### Computed ionisation energy, minimum direct gap, surface energy and mean nearest-neighbour distance of selected films with (100) faces that contain sulfur

Using VASP at the PBEsol level, we calculated the ionisation energy, minimum direct gap, surface energy and mean nearest-neighbour distance of 12 films with (100) faces that contain sulfur. The values are listed below.

\begin{tabular}{lrrrrrr}
\hline
crystal & crystal structure & film & ionisation energy (eV) & minimum direct gap (eV) & surface energy (J/m²) & mean nearest-neighbour distance (Å) \\
\hline
Zn5TeSe2S2(100) & Imm2 & 6.0 Å & 5.174 & 1.44 & 0.4 & 2.3543 \\
Cd5SeS4(100) & Imm2 & 4.2 Å & 5.915 & 2.05 & 0.3 & 2.4622 \\
Pb2SeS(100) & P4/nmm & 4.3 Å & 4.844 & 1.77 & 0.3 & 2.7567 \\
Zn5TeSeS3(100) & Imm2 & 3.9 Å & 5.080 & 1.78 & 0.3 & 2.2974 \\
BaZrS3(100) & Pnma & 3.5 Å & 4.791 & 0.66 & 0.9 & 2.5656 \\
ZnCd2SeS2(100) & Imm2 & 8.1 Å & 5.926 & 1.75 & 0.4 & 2.3745 \\
AgAuS(100) & Cmcm & 6.7 Å & 5.230 & 1.09 & 0.4 & 2.4034 \\
K2S3(100) & Cmc2\_1 & 10.7 Å & 4.748 & 1.42 & 0.3 & 2.4929 \\
Pb4Te3S(100) & C2/m & 21.8 Å & 5.122 & 0.72 & 0.5 & 2.9837 \\
CuSbS2(100) & Pnma & 6.0 Å & 5.017 & 0.34 & 0.5 & 2.3469 \\
TiAg4S4(100) & I-42m & 11.8 Å & 5.670 & 0.91 & 0.5 & 2.3571 \\
CuAgS(100) & Cmcm & 5.8 Å & 5.456 & 1.64 & 0.4 & 2.2540 \\
\hline
\end{tabular}

On the whole, the surface energy is lower where the minimum direct gap is larger. ZnCd2SeS2(100) and K2S3(100) go against this tendency. The minimum direct gap is larger for ZnCd2SeS2(100) (1.75 eV) than for K2S3(100) (1.42 eV), whereas the surface energy of ZnCd2SeS2(100), 0.4 J/m², is higher than that of K2S3(100), 0.3 J/m². At the top of the range for minimum direct gap is Cd5SeS4(100), with 2.05 eV. At the bottom is CuSbS2(100), with 0.34 eV.